Densities of states near the Fermi level in crystals that contain tin

Below are densities of states near the Fermi level for 10 crystals that contain tin. The values come from optB88-vdW calculations run in SIESTA. Geometries were taken from PBE+D3(BJ) relaxations done before these calculations. Mean atomic masses come from the formulas, not from the calculations.

| crystal | DOS within 0.2 eV of the Fermi level (states/eV per atom) | mean atomic mass (u) |
|---|---|---|
| VSnSe2S2 (P-6m2) | 0.59 | 65.3 |
| TaSnSe2S2 (P-6m2) | 0.45 | 87.0 |
| Pt2SnTe6 (P-3m1) | 0.45 | 141.6 |
| NbSnSeS3 (P3m1) | 0.42 | 64.5 |
| ReSnS4 (P-6m2) | 0.37 | 72.2 |
| TaSnSeS3 (P3m1) | 0.36 | 79.1 |
| MoSnSe4 (P-6m2) | 0.30 | 88.4 |
| TiSnSe2S2 (C2/m) | 0.29 | 64.8 |
| TaSn2Se2S4 (P-3m1) | 0.26 | 78.3 |
| ZrSnSe2S2 (Pm) | 0.18 | 72.0 |

Sorting by mean atomic mass does not bring out any clear order in density of states near the Fermi level. With mean atomic mass values of 72.2 u and 72.0 u, ReSnS4 and ZrSnSe2S2 are almost alike. In density of states near the Fermi level they are not: 0.37 states/eV per atom against 0.18 states/eV per atom. Not all of these crystals need be possible to make, and such calculations do not settle it. Some exist only on paper.